Crystals of two elements and their density and mean nearest-neighbour distance

Calculations with UPET at the PET-OMat-S+D3(BJ) level have now been completed for 9 crystals of two elements, and the table gives their density and mean nearest-neighbour distance. As for the mean atomic mass, it is given by the formula rather than computed.

| crystal | structure | density (g/cm³) | mean atomic mass (u) | mean nearest-neighbour distance (Å) |
|---|---|---|---|---|
| BeCl2 | Ibam | 2.022 | 26.6 | 2.03 |
| CrO3 | Ama2 | 2.837 | 25.0 | 1.62 |
| YP5 | P2_1/m | 3.483 | 40.6 | 2.29 |
| AlAs | wurtzite | 3.718 | 51.0 | 2.45 |
| MgTe | zinc blende | 3.811 | 76.0 | 2.78 |
| SrSe | rock salt | 4.601 | 83.3 | 3.11 |
| In4Se3 | Pnnm | 6.008 | 99.5 | 2.73 |
| Cu2S | antifluorite | 6.461 | 53.1 | 2.37 |
| HfC | zinc blende | 10.109 | 95.3 | 2.17 |

- With some exceptions, the crystals whose density is higher also show a higher mean atomic mass.
- Against this trend, Cu2S has a higher density than SrSe (6.461 g/cm³ and 4.601 g/cm³), but its mean atomic mass of 53.1 u is lower than the 83.3 u of SrSe.
- For SrSe the atoms are heavier than for Cu2S, yet the density is lower. The reason is the larger volume per atom of SrSe, 30.06 Å³ against 13.63 Å³, as density equals mean atomic mass over volume per atom.
- For density, the range runs from 2.022 g/cm³ for BeCl2 up to 10.109 g/cm³ for HfC.